Here are change in volume per atom, distance to the site's neighbours and density of states near the Fermi level for 15 point defects in crystals that contain silicon. Every value was calculated with PBEsol, using the unnamed plane-wave code.

\begin{tabular}{lrrrrr}
\hline
crystal & crystal structure & defect & change in volume (\%) & mean distance to neighbours (Å) & DOS within 0.4 eV of the Fermi level (states/eV per atom) \\
\hline
Si7Ge2SnC6 & Pm & 14.3\% Fe & -1.9 & 1.9296 & 0.213 \\
Ni7PdSi4Ge4 & Pm & 25\% Pb & 4.9 & 2.6737 & 0.332 \\
TiCoSi & P-62m & Fe-doped, cell of 27 atoms & 0.1 & 2.5944 & 0.695 \\
TaSiAs & P4/nmm & 25\% Zr & 2.5 & 2.7211 & 0.247 \\
Si3Ge2Sn2C3 & R3m & 12.5\% In & 1.0 & 2.4714 & 0.122 \\
W3Si5Ge & Fmm2 & 20\% In & 7.2 & 2.7206 & 0.284 \\
NbSiAs & P4/nmm & Bi-doped, cell of 24 atoms & 2.6 & 2.9221 & 0.250 \\
TiTaSi4 & F222 & Zr-doped, cell of 36 atoms & 1.3 & 2.8712 & 0.271 \\
Si7Ge4C3 & R3m & 25\% P & -3.7 & 2.2697 & 0.193 \\
BaSi2 & CdI2 type & W-doped, cell of 27 atoms & -2.8 & 2.7200 & 0.467 \\
PtIrSi2 & P2\_1/m & Sb-doped, cell of 32 atoms & 2.1 & 2.6175 & 0.173 \\
Pt2SiGe & Pmc2\_1 & Sb-doped, cell of 32 atoms & 1.8 & 2.7553 & 0.272 \\
Fe2SiGe & P-6m2 & As-doped, cell of 36 atoms & 0.4 & 2.3779 & 0.816 \\
Co3NiSi3Ge & R3 & Ga-doped, cell of 32 atoms & -0.1 & 2.5688 & 0.327 \\
NbPt2Si3 & Pmc2\_1 & Zn-doped, cell of 24 atoms & 0.6 & 2.6578 & 0.395 \\
\hline
\end{tabular}

There is a tendency for distance to the site's neighbours and change in volume per atom to rise together: where the distance to the site's neighbours is larger, the change in volume per atom is usually larger too. An exception shows up with W-doped BaSi2, whose distance to the site's neighbours of 2.7200 Å is larger than that of Si3Ge2Sn2C3 with 12.5% In (2.4714 Å). Its change in volume per atom, -2.8 %, is nonetheless smaller than the 1.0 % of Si3Ge2Sn2C3 with 12.5% In.

There is also a mismatch between Zr-doped TiTaSi4 and Ni7PdSi4Ge4 with 25% Pb. With 2.8712 Å, Zr-doped TiTaSi4 has a larger distance to the site's neighbours than Ni7PdSi4Ge4 with 25% Pb at 2.6737 Å, and still the change in volume per atom of Zr-doped TiTaSi4, 1.3 %, is smaller than the 4.9 % found for Ni7PdSi4Ge4 with 25% Pb. If you take the 3 crystals that contain carbon, their change in volume per atom averages -1.5 %, while the rest come to 1.7 %.